### Computed density and volume per atom for crystals of two elements

We calculate density and volume per atom for 9 crystals of two elements with PBE, running VASP, and list the results below. We take the mean atomic mass from the formula, not from the calculations.

| crystal | density (g/cm³) | volume per atom (Å³) | mean atomic mass (u) |
|---|---|---|---|
| W3Cl (P6_3/mmc) | 15.15 | 16.1 | 146.74 |
| Hf4C3 (I-43m) | 13.37 | 13.3 | 107.14 |
| Hf2O3 (P1) | 9.92 | 13.6 | 81.00 |
| ZnO (P6_3mc) | 5.50 | 12.3 | 40.69 |
| TaSi6 (R-3m) | 5.46 | 15.2 | 49.92 |
| ZnSe (I-4m2) | 5.09 | 23.5 | 72.18 |
| Al2As3 (R-3m) | 4.78 | 19.4 | 55.75 |
| Si4B (P-62m) | 2.34 | 17.5 | 24.63 |
| Mg12H (Pm) | 1.74 | 21.5 | 22.51 |

The density and the volume per atom tend to move in opposite directions: a higher density usually comes with a smaller volume per atom. W3Cl and ZnO do not fit the tendency. With the higher density (15.15 g/cm³ against 5.50 g/cm³), W3Cl still has the larger volume per atom (16.1 Å³ against 12.3 Å³).

The comparison of W3Cl and ZnO follows from the atomic masses. The atoms of W3Cl average 146.74 u, those of ZnO only 40.69 u. With density given by mean atomic mass over volume per atom, W3Cl ends up denser even though its volume per atom is larger. Among these crystals, ZnSe shows the largest volume per atom (23.5 Å³), while ZnO shows the smallest (12.3 Å³).